## Computed lattice parameter c and transverse speed of sound for crystals of space group Pmn2_1 that contain germanium

Below are 10 crystals of space group Pmn2_1 that contain germanium with their lattice parameter c and transverse speed of sound, each calculated with SevenNet-0 using SevenNet.

\begin{tabular}{lrr}
\hline
crystal & c (Å) & transverse speed of sound (km/s) \\
\hline
PtRuSiGe & 6.325 & 1.8 \\
Ti2Co2SiGe & 6.895 & 2.6 \\
Pd2SiGe & 6.374 & 1.7 \\
PtIrGe2 & 6.148 & 1.4 \\
PdRuSiGe & 6.422 & 2.1 \\
CoRuSiGe & 6.271 & 2.5 \\
Ti2Pd2SiGe & 7.644 & 2.1 \\
CoNiSiGe & 5.794 & 2.4 \\
IrRuSiGe & 6.505 & 2.1 \\
Ni2SiGe & 5.718 & 2.1 \\
\hline
\end{tabular}

- Ti2Co2SiGe shows the highest transverse speed of sound in the table, at 2.6 km/s, while PtIrGe2 shows the lowest transverse speed of sound, at 1.4 km/s.
- In these crystals, the transverse speed of sound does not follow the lattice parameter c in any clear way.
- The lattice parameter c hardly differs between PtRuSiGe and CoRuSiGe, at 6.325 Å and 6.271 Å, while the transverse speed of sound differs clearly, at 1.8 km/s and 2.5 km/s.
- Among the crystals that contain cobalt, 3 in number, the transverse speed of sound averages 2.5 km/s. Among the rest it averages 1.9 km/s.